The table below lists the minimum direct gap, mean nearest-neighbour distance, effective electron mass and density of 15 crystals of three elements, all calculated with r2SCAN in the unnamed code.

```
crystal	structure	minimum direct gap (eV)	mean nearest-neighbour distance (Å)	electron mass (mₑ)	density (g/cm³)
Si3SnO8	P-4m2	4.34	1.63	0.749	2.369
Zr4HfO10	I4/m	4.19	2.20	0.898	7.114
SrCaO2	R-3m	4.12	2.47	0.540	4.296
Si3Ge3N8	Pm	3.94	1.76	0.371	4.337
ZnBe3Se4	P-43m	3.17	2.28	0.403	4.569
Li8Se3O	Pm-3m	2.99	2.32	0.433	2.822
HfSnO4	P-3m1	2.98	1.93	0.501	3.405
HfSi7C8	Pm	2.27	1.89	0.598	4.446
HfSiS4	I4_1/amd	2.23	2.20	0.365	4.440
ZnSnO3	R3c	2.00	2.00	0.222	6.858
MgCd2Se3	Cmc2_1	1.75	2.60	0.152	4.809
Pb4Se3S	P-6m2	1.46	2.96	0.281	6.485
B2PN	P3m1	1.10	1.70	0.407	3.144
ScInN2	P4/nmm	1.01	2.24	0.349	6.487
In3AsP2	Imm2	0.68	2.57	0.050	5.002
```

On the whole, the effective electron mass is larger where the minimum direct gap is larger. This is a tendency, not a strict law. Exceptions exist, and Si3Ge3N8 and HfSi7C8 provide one. Although Si3Ge3N8 has the larger minimum direct gap of the two, 3.94 eV against 2.27 eV, its effective electron mass of 0.371 mₑ is smaller than that of HfSi7C8, 0.598 mₑ.

Of all the crystals in the table, Zr4HfO10 has the largest effective electron mass, 0.898 mₑ, and In3AsP2 the smallest, 0.050 mₑ. A similar minimum direct gap does not mean a similar effective electron mass, as Zr4HfO10 and SrCaO2 show. Their minimum direct gap is 4.19 eV and 4.12 eV, their effective electron mass 0.898 mₑ and 0.540 mₑ.